Using SevenNet at the SevenNet-0 level, I obtained the volumes per atom of 11 crystals of space group Cmmm, as listed below. I obtained the mean atomic mass from the formula of each crystal, not from the calculations.

| crystal | mean atomic mass (u) | volume per atom (Å³) |
|---|---|---|
| HfTi3N4 | 47.3 | 10.175 |
| TiGeO4 | 30.7 | 10.253 |
| VFeNi6 | 57.4 | 11.053 |
| FeNi2 | 57.7 | 11.090 |
| Fe5Ni | 56.3 | 11.394 |
| Zr4CN3 | 52.4 | 12.512 |
| ZrSnO4 | 45.7 | 12.984 |
| TaBrN | 91.6 | 17.102 |
| Zr3HfS8 | 59.1 | 20.430 |
| CdSn2Pb3Te6 | 144.8 | 33.575 |
| Cs4HBr2F | 88.9 | 40.127 |

The volume per atom ranges from 10.175 Å³ for HfTi3N4 up to 40.127 Å³ for Cs4HBr2F. In most cases, the crystal with the higher mean atomic mass also has the larger volume per atom. One counterexample is VFeNi6 compared with ZrSnO4. Its mean atomic mass is higher (57.4 u versus 45.7 u), while its volume per atom is smaller (11.053 Å³ versus 12.984 Å³). Likewise, FeNi2 has a higher mean atomic mass than Zr4CN3 (57.7 u against 52.4 u), but I find its volume per atom to be smaller: 11.090 Å³ against 12.512 Å³.